**Crystals of space group Cm: longitudinal speed of sound, Poisson's ratio and estimated Vickers hardness**

Below you'll find the longitudinal speed of sound, Poisson's ratio and estimated Vickers hardness of 20 crystals of space group Cm. Everything was calculated in the unnamed plane-wave code at the PBEsol level. The mean atomic mass follows directly from the chemical formula, so no calculation was needed for it.

| crystal | longitudinal speed of sound (km/s) | mean atomic mass (u) | Poisson's ratio | estimated Vickers hardness (GPa) |
|---|---|---|---|---|
| Ga3In3Sb5As | 3.82 | 103 | 0.28 | 3.8 |
| In4SbAsP2 | 4.15 | 90 | 0.30 | 4.0 |
| AlGaIn2As4 | 4.55 | 78 | 0.28 | 5.0 |
| AlGa3Sb2As2 | 4.57 | 79 | 0.25 | 5.3 |
| Ga3InSb2P2 | 4.58 | 79 | 0.26 | 5.3 |
| AlIn2As2P | 4.75 | 73 | 0.29 | 4.9 |
| AlGaInAs3 | 4.77 | 73 | 0.27 | 5.4 |
| Al3In5As4P4 | 4.96 | 67 | 0.29 | 5.1 |
| AlGa2In3As2P4 | 5.09 | 65 | 0.28 | 5.6 |
| AlGa5As3P3 | 5.58 | 58 | 0.25 | 7.1 |
| Ga3InP4 | 5.65 | 56 | 0.26 | 6.8 |
| Al6SbAs4P | 5.74 | 51 | 0.28 | 5.6 |
| Al4SbAs2P | 5.76 | 51 | 0.27 | 5.7 |
| Al3GaIn2P6 | 6.13 | 47 | 0.28 | 6.2 |
| Al3Ga3AsP5 | 6.50 | 43 | 0.26 | 7.2 |
| AlB2SbAsP | 6.64 | 46 | 0.22 | 10.6 |
| Si6GeSn | 6.67 | 45 | 0.23 | 8.0 |
| AlInBP3 | 6.71 | 41 | 0.26 | 8.1 |
| Si9Ge2Sn | 6.85 | 43 | 0.23 | 8.3 |
| B4SbAsP2 | 8.16 | 38 | 0.16 | 19.0 |

The range of longitudinal speed of sound runs from 3.82 km/s for Ga3In3Sb5As up to 8.16 km/s for B4SbAsP2. Crystals with a higher mean atomic mass mostly have a lower longitudinal speed of sound. Ga3InSb2P2 and AlGaIn2As4 don't follow the trend. The mean atomic mass of Ga3InSb2P2 is 79 u, that of AlGaIn2As4 78 u, yet Ga3InSb2P2 has the higher longitudinal speed of sound: 4.58 km/s against 4.55 km/s. Of the crystals listed, 3 contain boron. Their longitudinal speed of sound averages 7.17 km/s, against 5.30 km/s for the remaining ones.